A table of density of states near the Fermi level and maximum atomic spin moment for point defects in crystals that contain iron

This table covers 9 point defects in crystals that contain iron. The density of states near the Fermi level and maximum atomic spin moment shown for each were computed with r2SCAN+rVV10, and the runs were done in the unnamed code. All calculations start from structures relaxed with PBE.

```
crystal      crystal structure                                                             defect  DOS within 0.4 eV of the Fermi level (states/eV per atom)  max. spin moment of an atom (μB)
BiFeO3                     R3c                                         Ni-doped, cell of 30 atoms                                                      0.128                              3.83
Ba2NbFeO6                 Amm2                                  Nb interstitial, cell of 31 atoms                                                      0.166                              3.46
Ba4FeNiO8                   Pc                          O vacancy (site 8 of 8), cell of 27 atoms                                                      0.185                              2.83
Fe3CoNi3Pt5               P2/m  Pt-on-Ni antisite (next to 1 Co, 4 Fe and 7 Pt), cell of 24 atoms                                                      0.539                              3.46
Fe2CoNi3Pt2               C2/m                                                           12.5% Zn                                                      0.564                              3.30
FeNi4Ir2Ge                Pmmm                    25% Cu, −0.5% biaxial strain in the (100) plane                                                      0.596                              3.23
Fe2Co3Ni3                 Pmmm                                                           16.7% Mn                                                      0.682                              3.43
Fe3Mo3N                  Fd-3m                                  Mo interstitial, cell of 29 atoms                                                      0.726                              2.45
Fe2Ni2CuAu                  Pm                                       Au vacancy, cell of 35 atoms                                                      0.796                              3.08
```

- The maximum atomic spin moment is largest for Ni-doped BiFeO3, with 3.83 μB, and smallest for the Mo interstitial in Fe3Mo3N, with 2.45 μB.
- In general, crystals with a larger maximum atomic spin moment have a lower density of states near the Fermi level, although the relation is only approximate.
- One exception is Fe2Co3Ni3 with 16.7% Mn, with a maximum atomic spin moment of 3.43 μB and a density of states near the Fermi level of 0.682 states/eV per atom, compared with the O vacancy in Ba4FeNiO8, with a maximum atomic spin moment of 2.83 μB and a density of states near the Fermi level of 0.185 states/eV per atom. Its maximum atomic spin moment is larger, but its density of states near the Fermi level is higher.
- A similar maximum atomic spin moment does not mean a similar density of states near the Fermi level. For the Nb interstitial in Ba2NbFeO6 and Fe2Co3Ni3 with 16.7% Mn the maximum atomic spin moment is 3.46 μB and 3.43 μB, but the density of states near the Fermi level is 0.166 states/eV per atom and 0.682 states/eV per atom.